This table contains 14 crystals of four elements. Their mean nearest-neighbour distance and density were computed in GPAW with PBE. It should be kept in mind that the mean atomic mass is given by the formula alone. Densities calculated with PBE are usually slightly too low, since the volumes are usually slightly larger than measured ones.

```
crystal             mean atomic mass (u)  mean nearest-neighbour distance (Å)  density (g/cm³)
Ga2Tl2SeS3 (Pm)                       90                                2.501             5.94
In4TeSe2S (Cm)                        97                                2.785             5.45
CuAuSnBi (P3m1)                      147                                2.739            10.64
Al2In2BP5 (Cm)                        45                                2.266             3.61
Ti3V3Al2C4 (P3m1)                     33                                2.175             4.66
Mg2GeSnO6 (R3)                        34                                1.976             5.23
MgFePbH6 (F-43m)                      33                                1.798             5.70
Ti3Ta3Al2C4 (P3m1)                    66                                2.268             8.39
Sr2ZrHfS6 (P-3m1)                     64                                2.674             4.23
Zn5BeTeS5 (P3m1)                      52                                2.321             4.20
Hf2SiGeO8 (I-4)                       49                                1.808             7.84
PdPtSiGe (Pm)                        101                                2.486            10.43
Si2Ge2SnC (P3m1)                      55                                2.257             4.56
GaInCu2Se4 (Aem2)                     78                                2.451             5.37
```

For In4TeSe2S a mean nearest-neighbour distance of 2.785 Å was obtained, the largest in the set, and for MgFePbH6 one of 1.798 Å, the smallest. Where the mean atomic mass is higher, the mean nearest-neighbour distance is mostly larger too. This tendency is not followed by Hf2SiGeO8 and Ti3V3Al2C4. Although Hf2SiGeO8 has the higher mean atomic mass (49 u, compared with 33 u for Ti3V3Al2C4), its mean nearest-neighbour distance of 1.808 Å is smaller than the 2.175 Å of Ti3V3Al2C4.